The table below lists the distance to the site's neighbours and maximum gap near the Fermi level of 15 point defects in crystals that contain zinc. All values were calculated with PBE using the unnamed plane-wave code.

| crystal | crystal structure | defect | mean distance to neighbours (Å) | max. gap near the Fermi level (eV) |
|---|---|---|---|---|
| Zn3CdO4 | Pm | Al-doped, −1.5% biaxial strain in the (001) plane, cell of 32 atoms | 1.8033 | 0.41 |
| Zn4Cd2Te3S3 | Cm | In-doped, cell of 36 atoms | 2.7335 | 0.44 |
| ZnS | P6_3mc | 25% In | 2.6845 | 0.55 |
| MgZn2O3 | P3m1 | In-doped, cell of 36 atoms | 2.1131 | 0.69 |
| Zn3CdTe2SeS | Cm | Cl-doped, cell of 32 atoms | 2.8876 | 0.75 |
| ZnCdSeS | P3m1 | 11.1% Sb | 2.7572 | 0.83 |
| Zn3Hg2PbSe6 | Cm | 8.33% As | 2.4806 | 0.90 |
| Mg2ZnCdO4 | Cm | Ga-doped, cell of 32 atoms | 2.0907 | 0.99 |
| MgZnO2 | P3m1 | N-doped, cell of 36 atoms | 2.0266 | 1.14 |
| Zn2SeS | P3m1 | 25% I, +1% biaxial strain in the (0001) plane | 2.8274 | 1.26 |
| Mg2Zn3O5 | R-3m | Y-doped, cell of 40 atoms | 2.2299 | 1.69 |
| InGaZnO4 | R3m | H-doped, cell of 28 atoms | 2.2459 | 1.73 |
| NbVZnCdO7 | P1 | Al-doped, cell of 44 atoms | 2.0724 | 2.44 |
| ZnSiO3 | C2/m | Cl-doped, cell of 30 atoms | 2.3649 | 2.46 |
| Mg4ZnO5 | R-3m | In-doped, cell of 40 atoms | 2.2509 | 2.70 |

The values of the distance to the site's neighbours extend from 1.8033 Å, obtained for Al-doped Zn3CdO4, up to 2.8876 Å, obtained for Cl-doped Zn3CdTe2SeS. No clear relation between the maximum gap near the Fermi level and the distance to the site's neighbours can be discerned in this table. The 5 crystals that contain sulfur have a mean distance to the site's neighbours of 2.7780 Å, while the mean for the remaining crystals is 2.1678 Å.